# Density and mean nearest-neighbour distance of crystals of three elements

The table lists the density and mean nearest-neighbour distance of 10 crystals of three elements, calculated with MACE-MPA-0+D3(BJ) in MACE. The mean atomic mass follows from the chemical formula alone and did not need any calculation.

```
crystal	structure	density (g/cm³)	mean nearest-neighbour distance (Å)	mean atomic mass (u)
Ta2Zn2O7	Fd-3m	7.41	2.035	54.97
Hg2SnSe4	I-4	7.03	2.608	119.40
SrZrO3	Cmcm	5.32	2.206	45.37
AlGa4Sb5	I-4m2	5.29	2.652	91.47
Al3InO6	Pc	5.24	1.903	29.18
SiGeO4	I4_1md	5.22	1.792	27.45
MgCdO2	P3m1	4.96	2.028	42.18
ScAlN2	Pmmn	4.23	2.076	24.99
Li3AsO4	Pmn2_1	3.13	1.810	19.97
TiSi3O8	P-6m2	1.91	1.631	21.68
```

On the whole, the mean atomic mass is higher where the density is higher. The tendency does not hold for Ta2Zn2O7 and Hg2SnSe4: Ta2Zn2O7 has the higher density, 7.41 g/cm³ against 7.03 g/cm³, but a lower mean atomic mass, 54.97 u against 119.40 u. Why is Hg2SnSe4 the less dense crystal when its atoms are heavier than those of Ta2Zn2O7? The volume per atom decides it. It is 28.21 Å³ for Hg2SnSe4 and 12.31 Å³ for Ta2Zn2O7, and since density is mean atomic mass over volume per atom, the larger volume wins. At the top of the range of density is Ta2Zn2O7 with 7.41 g/cm³. At the bottom is TiSi3O8 with 1.91 g/cm³.